# Transverse speed of sound and minimum optical phonon frequency of crystals that contain titanium

This table lists the transverse speed of sound and minimum optical phonon frequency of 7 crystals that contain titanium, which I calculated with PET-OMAD-S in UPET.

| crystal | structure | transverse speed of sound (km/s) | min. optical phonon at Γ (cm⁻¹) |
|---|---|---|---|
| Hf2TiC2N | P-3m1 | 4.033 | 106.5 |
| ZrHf2TiN4 | Cmmm | 3.720 | 125.8 |
| TiNiRuSi2 | I-4m2 | 3.096 | 131.2 |
| Ti3NbGe2 | I4mm | 2.857 | 113.2 |
| TiAlAg2 | P4mm | 2.405 | 93.3 |
| TiTaMo2 | Pmmm | 2.024 | 136.2 |
| TiTa4Mo5 | P4/mmm | 1.804 | 33.1 |

Knowing the transverse speed of sound of a crystal in this table tells little about its minimum optical phonon frequency. In this table TiTaMo2 reaches the highest minimum optical phonon frequency, 136.2 cm⁻¹, while TiTa4Mo5 has the lowest minimum optical phonon frequency, 33.1 cm⁻¹.

Whether each of these crystals can be made is not something these calculations can tell. A few exist only on paper.